# Computed minimum optical phonon frequency and density for crystals of space group C2/m

The table that follows reports the minimum optical phonon frequency and density of 14 crystals of space group C2/m, each calculated with SevenNet-0 in SevenNet.

| crystal | min. optical phonon at Γ (cm⁻¹) | density (g/cm³) |
|---|---|---|
| Sc6BN7 | −923.3 | 4.198 |
| Al6C5 | −124.1 | 3.009 |
| Ti3SiSe8 | −104.9 | 5.100 |
| Y4NbBi2SbSe14 | −47.9 | 5.547 |
| HfTi2Nb3N6 | 31.2 | 8.208 |
| NiBi2 | 40.3 | 11.020 |
| LuGaO3 | 43.1 | 7.380 |
| Ca2ZrRuO6 | 59.7 | 4.819 |
| WMo2N3 | 62.2 | 11.262 |
| Ca2HfRuO6 | 68.5 | 6.061 |
| TiTa5C6 | 74.3 | 12.782 |
| Co2CuRu | 88.4 | 9.760 |
| ZrHf3Ti2N6 | 94.9 | 9.951 |
| Zr3HfN4 | 105.3 | 8.681 |

Of all the entries, Zr3HfN4 reaches the highest minimum optical phonon frequency, 105.3 cm⁻¹, whereas Sc6BN7 shows the lowest, −923.3 cm⁻¹. There is a broad tendency for the density to be higher in crystals whose minimum optical phonon frequency is higher. The trend does not hold for Ca2HfRuO6 and NiBi2. Although the minimum optical phonon frequency of Ca2HfRuO6, 68.5 cm⁻¹, is higher than that of NiBi2, 40.3 cm⁻¹, its density is lower, at 6.061 g/cm³ against 11.020 g/cm³.

Where the table lists a negative phonon frequency, this should be read as an imaginary frequency, which means the structure is not stable in this form.